This exercise uses calculated data for 8 tellurium-doped crystals that contain oxygen. The table gives distance to the site's neighbours and change in volume per atom, obtained with MACE-MPA-0 in MACE.

```
crystal,crystal structure,defect,mean distance to neighbours (Å),change in volume (%)
ThSeO,P4/nmm,"Te-doped, cell of 24 atoms",3.324,1.742
SiO2,I-42d,"Te-doped, cell of 24 atoms",1.982,2.169
Cd5S4O,I-4m2,"Te-doped, cell of 30 atoms",2.777,2.249
WO3,P6/mmm,"Te-doped, cell of 24 atoms",1.935,-0.815
LiNbO3,R3c,"Te-doped, cell of 40 atoms",2.233,3.868
MgO2,Pa-3,"Te-doped, cell of 48 atoms",2.219,1.788
GeO2,Pbcn,"Te-doped, cell of 24 atoms",2.127,6.847
Al2O3,R-3c,"Te-doped, cell of 40 atoms",2.183,4.463
```

Look at the column for the change in volume per atom. Its largest entry, 6.847 %, is that of Te-doped GeO2. Its smallest entry, -0.815 %, is that of Te-doped WO3. Now we compare the change in volume per atom with the distance to the site's neighbours. In this table, no clear relation between them can be seen.